**Films that contain carbon: work function and density of states near the Fermi level**

The work function and density of states near the Fermi level of 7 films that contain carbon were calculated with LDA in CP2K 2026.2 and are gathered in the table that follows. The geometries are taken from an earlier relaxation carried out with r2SCAN.

```
crystal,crystal structure,film,work function (eV),DOS within 0.2 eV of the Fermi level (states/eV per atom)
ZrC(001),rock salt,9.3 Å,4.354,0.182
Ti2CN(010),Cmmm,17.0 Å,3.935,0.291
LaC2(001),I4/mmm,13.1 Å,4.276,0.322
ZrTiC2(11-20),R-3m,9.5 Å,3.687,0.326
ScBC(11-20),P6_3/mmc,7.3 Å,3.726,0.451
Sc2CO(10-10),R-3m,3.7 Å,3.358,0.559
Mo2SiC(100),Pmn2_1,7.5 Å,4.779,0.766
```

At 4.779 eV, the work function of Mo2SiC(100) is the largest listed, whereas that of Sc2CO(10-10), at 3.358 eV, is the smallest. Plotted against each other, the work function and the density of states near the Fermi level of these crystals scatter without a clear trend.